**Crystals of space group Fm-3m: calculated refractive index at 193 nm and refractive index at 589 nm**

Using VASP with r2SCAN (shifted to the HSE06 gap), I obtained refractive index at 193 nm and refractive index at 589 nm for 8 crystals of space group Fm-3m. These are listed in the table.

| crystal | refractive index at 193 nm | refractive index at 589 nm |
|---|---|---|
| LaTaSn2O6 | 1.9 | 2.8 |
| TiSnBr6 | 1.1 | 2.7 |
| ScTaSn2O6 | 2.4 | 2.7 |
| TaAlSn2O6 | 2.5 | 2.7 |
| TaInSn2O6 | 2.3 | 2.6 |
| Ba2TaAsO6 | 2.8 | 2.4 |
| TiSnCl6 | 1.8 | 2.3 |
| TiSnF6 | 1.5 | 1.6 |

Comparing the refractive index at 193 nm with the refractive index at 589 nm, I find no consistent pattern. Of all the crystals, Ba2TaAsO6 has the highest refractive index at 193 nm, at 2.8, and TiSnBr6 has the lowest, at 1.1.